For 10 crystals that contain arsenic, PBEsol calculations in VASP 6.6.1 yield the formation energy and effective hole mass shown in the table. Unlike the other columns, the mean atomic mass follows from the formula rather than from the calculations.

| crystal | structure | mean atomic mass (u) | formation energy (eV/atom) | hole mass (mₑ) |
|---|---|---|---|---|
| ZnSnAsP | I2_12_12_1 | 72 | -0.1612 | 0.07 |
| Zn2SiGeAs4 | I-4 | 66 | -0.1469 | 0.11 |
| Al2Ga5InAs8 | Pm | 70 | -0.3090 | 0.11 |
| BeGeAsP | I2_12_12_1 | 47 | -0.2093 | 0.20 |
| Al4SbAs3 | R3m | 57 | -0.3217 | 0.25 |
| Sr2ZnAsP | Cmc2_1 | 69 | -0.9621 | 0.28 |
| Zn6As2PBr3 | P1 | 68 | -0.3589 | 0.44 |
| Ca4In4Sb3As | R3m | 88 | -0.5681 | 0.48 |
| IrAs2 | P2_1/c | 114 | -0.4951 | 0.48 |
| SiAsPO7 | P2_1 | 25 | -1.9704 | 2.36 |

Crystals with a higher formation energy mostly have a smaller effective hole mass. Compare IrAs2 and Sr2ZnAsP. The formation energy of IrAs2 is higher, -0.4951 eV/atom against -0.9621 eV/atom, yet its effective hole mass of 0.48 mₑ is larger than the 0.28 mₑ of Sr2ZnAsP. Zn2SiGeAs4 has the highest formation energy in the table, at -0.1469 eV/atom, and SiAsPO7 the lowest, at -1.9704 eV/atom.